## Results for crystals of three elements, volume per atom and effective electron mass

What follows is a table of volume per atom and effective electron mass for 12 crystals of three elements, computed with BEEF-vdW in VASP. Unlike the other columns, the mean atomic mass follows from the formula alone.

| crystal | structure | volume per atom (Å³) | mean atomic mass (u) | electron mass (mₑ) |
|---|---|---|---|---|
| ZnCN2 | R-3m | 11.2 | 26 | 0.63 |
| VGaO4 | P2/c | 10.1 | 31 | 1.43 |
| LiGaS2 | I-42d | 20.4 | 35 | 0.39 |
| Y2Si2S7 | C2/m | 24.8 | 42 | 0.44 |
| ZnSnO3 | R3c | 11.9 | 46 | 0.17 |
| Zr3HfO8 | P1 | 12.0 | 48 | 1.70 |
| LuSbO4 | I4_1/a | 12.7 | 60 | 0.35 |
| Al5Sb2As3 | Imm2 | 26.3 | 60 | 0.10 |
| ZrHf3O8 | P1 | 11.8 | 63 | 1.61 |
| AlIn4P5 | R3m | 25.5 | 64 | 0.07 |
| Y2Si2Se7 | C2/m | 29.1 | 72 | 0.32 |
| Zn2TeSe | I-42d | 27.0 | 84 | 0.08 |

Mostly, the crystals with a larger effective electron mass show a smaller volume per atom. Against the tendency, Y2Si2S7 and ZnSnO3 stand the other way round in volume per atom: Y2Si2S7 has the larger effective electron mass (0.44 mₑ vs. 0.17 mₑ), but a volume per atom of 24.8 Å³, which is larger than 11.9 Å³. The largest effective electron mass in the table belongs to Zr3HfO8 at 1.70 mₑ, and the smallest to AlIn4P5 at 0.07 mₑ. Averaged over the 5 crystals that contain oxygen, the effective electron mass is 1.05 mₑ, compared with 0.29 mₑ for the rest.